# Calculated formation energy and volume per atom of crystals that contain silver

The table lists the formation energy and volume per atom of 11 crystals that contain silver. All values were calculated with PBEsol in GPAW 26.7.0.

| crystal | formation energy (eV/atom) | volume per atom (Å³) |
|---|---|---|
| NiAgRu2 (I4/mmm) | 0.4927 | 13.40 |
| NiAg2 (Immm) | 0.2115 | 14.50 |
| LiAgB2C2 (Imm2) | 0.0522 | 8.92 |
| InCu2Ag (P4/mmm) | 0.0099 | 15.02 |
| AlAg (R-3m) | -0.0729 | 16.20 |
| GaAgTeS (P3m1) | -0.1694 | 20.60 |
| MgAgAs (half-Heusler) | -0.2314 | 19.85 |
| K4AgAuAs2 (C2/m) | -0.4337 | 28.74 |
| K2VAgS4 (Fddd) | -0.9580 | 25.02 |
| Rb2AgBiBr6 (P4/mmm) | -1.1650 | 35.68 |
| CsKGaAgCl6 (P4_2/mmc) | -1.3906 | 25.90 |

Rb2AgBiBr6 has the largest volume per atom in the table, at 35.68 Å³. LiAgB2C2 has the smallest, at 8.92 Å³. Where the volume per atom is larger, the formation energy is mostly lower. Check NiAgRu2 and LiAgB2C2 for yourself. NiAgRu2 has the larger volume per atom (13.40 Å³, against 8.92 Å³ for LiAgB2C2), yet its formation energy (0.4927 eV/atom) is higher than that of LiAgB2C2 (0.0522 eV/atom).